# Worked example: distance to the site's neighbours and maximum gap near the Fermi level of point defects in crystals that contain silicon

In this exercise we work with 9 point defects in crystals that contain silicon, whose distance to the site's neighbours and maximum gap near the Fermi level were computed at the PBEsol level in Quantum ESPRESSO.

| crystal | crystal structure | defect | mean distance to neighbours (Å) | max. gap near the Fermi level (eV) |
|---|---|---|---|---|
| ScInSi2O7 | C2 | N-doped, cell of 33 atoms | 1.681 | 2.1 |
| Sc2Si2O7 | C2/m | 25% Pb | 2.315 | 2.7 |
| Si3N4 | I-43d | S-doped, cell of 28 atoms | 2.125 | 2.9 |
| SiO2 | C2 | 12.5% N | 1.683 | 4.2 |
| SnSiO4 | P2 | 8.33% N | 1.767 | 1.5 |
| SiC | R3m | 4.76% B | 1.742 | 1.3 |
| Ca3SiO5 | R3m | Cl-doped, cell of 27 atoms | 2.575 | 2.2 |
| SiGe5N8 | F-43m | 3.12% C | 1.966 | 1.4 |
| Si2GeO6 | C2 | 16.7% N | 1.767 | 3.1 |

No clear connection between distance to the site's neighbours and maximum gap near the Fermi level can be read from these values. Similar distance to the site's neighbours does not guarantee similar maximum gap near the Fermi level, as N-doped ScInSi2O7 (1.681 Å, 2.1 eV) and SiO2 with 12.5% N (1.683 Å, 4.2 eV) show. Of all entries, Cl-doped Ca3SiO5 shows the largest distance to the site's neighbours (2.575 Å), while N-doped ScInSi2O7 shows the smallest (1.681 Å).